**Calculated net spin moment per atom and volume per atom for crystals that contain tin**

For 10 crystals that contain tin, we compute the net spin moment per atom and volume per atom with PBE+U, using VASP, and collect the results in the table below.

| crystal | structure | net moment per atom (μB) | volume per atom (Å³) |
|---|---|---|---|
| LiCoSnO4 | Imma | 0.000 | 11.03 |
| GdOs4Sn6 | I-42m | 0.000 | 21.85 |
| Eu4Au7Sn9 | P-4m2 | 0.000 | 26.32 |
| Sr3MnSnO6 | R-3c | 0.000 | 14.96 |
| RbNiSnO4 | Pnma | 0.000 | 16.50 |
| Ba5NiSn3O12 | P31m | 0.095 | 16.91 |
| NaCrSn2O6 | C2/c | 0.300 | 13.05 |
| Na2V3SnO8 | Cc | 0.357 | 12.05 |
| Na2FeSnO4 | Pmn2_1 | 0.500 | 15.49 |
| Eu3GaSn2Sb | Cmce | 3.115 | 34.01 |

We find no clear connection between the net spin moment per atom and the volume per atom of these crystals. If we split the table, the 7 crystals that contain oxygen reach a mean net spin moment per atom of 0.179 μB, and the rest reach 1.038 μB.